Calculated maximum atomic spin moment, maximum gap near the Fermi level, outward shift of the neighbours and defect formation energy for point defects in crystals that contain magnesium

Calculated values of maximum atomic spin moment, maximum gap near the Fermi level, outward shift of the neighbours and defect formation energy follow for 10 point defects in crystals that contain magnesium. Method: PBEsol. Program: unnamed code.

| crystal | crystal structure | defect | max. spin moment of an atom (μB) | max. gap near the Fermi level (eV) | mean outward shift of neighbours (Å) | defect formation energy (eV) |
|---|---|---|---|---|---|---|
| Mg2Al3GaO8 | R-3m | Al vacancy, cell of 27 atoms | 0.5 | 3.7 | 0.189 | 12.10 |
| MgGaInO4 | R3m | Mg vacancy, cell of 27 atoms | 0.4 | 1.7 | 0.135 | 9.18 |
| Mg5ZnO6 | Cm | Mg vacancy (site 4 of 5), cell of 35 atoms | 0.2 | 2.7 | 0.174 | 8.17 |
| MgTiO3 | – | Mg-on-Ti antisite, sheet, cell of 30 atoms | 0.3 | 3.2 | 0.100 | 6.88 |
| MgZnO2 | P3m1 | Zn vacancy, +2% biaxial strain in the (0001) plane, cell of 35 atoms | 0.2 | 1.9 | 0.291 | 5.69 |
| Mg3ZnSi4N8 | P1 | N vacancy (site 4 of 8), cell of 31 atoms | 0.1 | 1.9 | 0.019 | 5.45 |
| KMgScN2 | P-4m2 | Mg vacancy, cell of 39 atoms | 0.2 | 1.4 | 0.151 | 4.54 |
| MgZnSn2O6 | R3 | Zn-on-Sn antisite (site 2 of 2), cell of 40 atoms | 0.2 | 1.7 | -0.005 | 4.29 |
| Mg2TiGeO6 | R3 | Ti-on-Mg antisite (site 2 of 2), cell of 40 atoms | 0.6 | 3.1 | -0.047 | 0.91 |
| MgCoGeO4 | Imma | Mg-on-Co antisite, cell of 28 atoms | 2.3 | 0.7 | 0.013 | -4.52 |

Crystals with a higher defect formation energy mostly have a larger outward shift of the neighbours as well. The Mg vacancy in MgGaInO4 and the Zn vacancy in MgZnO2 go against this. The Mg vacancy in MgGaInO4 has the higher defect formation energy (9.18 eV against 5.69 eV), yet its outward shift of the neighbours is smaller: 0.135 Å against 0.291 Å. The Mg-on-Ti antisite in MgTiO3 and the Mg vacancy in KMgScN2 are another exception. The Mg-on-Ti antisite in MgTiO3 has the higher defect formation energy (6.88 eV against 4.54 eV), but its outward shift of the neighbours is smaller (0.100 Å against 0.151 Å). The defects are neutral. Their energies are for atoms exchanged with the pure elements.